# Volume per atom, formation energy and minimum direct gap of crystals that contain aluminium

This entry collects volume per atom, formation energy and minimum direct gap for 8 crystals that contain aluminium. None of the values is measured: I calculated all of them in the unnamed code with r2SCAN.

```
crystal              volume per atom (Å³)  formation energy (eV/atom)  minimum direct gap (eV)
AlGaO3 (R-3c)                        9.20                      -2.585                    3.843
LaTiAlPbO6 (F-43m)                  11.51                      -3.053                    3.060
NaMgAlS3 (C2/c)                     21.07                      -1.276                    2.856
LiAl3As2Se2 (P-4m2)                 22.97                      -0.935                    2.263
AlFeO3 (R32)                         9.28                      -2.445                    1.948
Al2In3P5 (Imm2)                     23.48                      -0.517                    1.938
YSc4AlN6 (C2)                       11.50                      -1.904                    1.429
AlGaIn2Se6 (R3)                     23.36                      -0.670                    0.340
```

- The largest volume per atom in the table belongs to Al2In3P5 (23.48 Å³), the smallest to AlGaO3 (9.20 Å³).
- Where one crystal has a larger volume per atom than another, its formation energy is usually higher too.
- The tendency does not hold for LaTiAlPbO6 and AlFeO3: with 11.51 Å³ the volume per atom of LaTiAlPbO6 is larger than the 9.28 Å³ of AlFeO3, while the formation energy of LaTiAlPbO6, -3.053 eV/atom, is lower than that of AlFeO3, -2.445 eV/atom.
- Among the crystals that contain oxygen, 3 in all, the volume per atom averages 10.00 Å³. The remaining crystals average 20.48 Å³.
- LaTiAlPbO6 and YSc4AlN6 have nearly the same volume per atom, 11.51 Å³ and 11.50 Å³, but clearly different formation energies: -3.053 eV/atom and -1.904 eV/atom.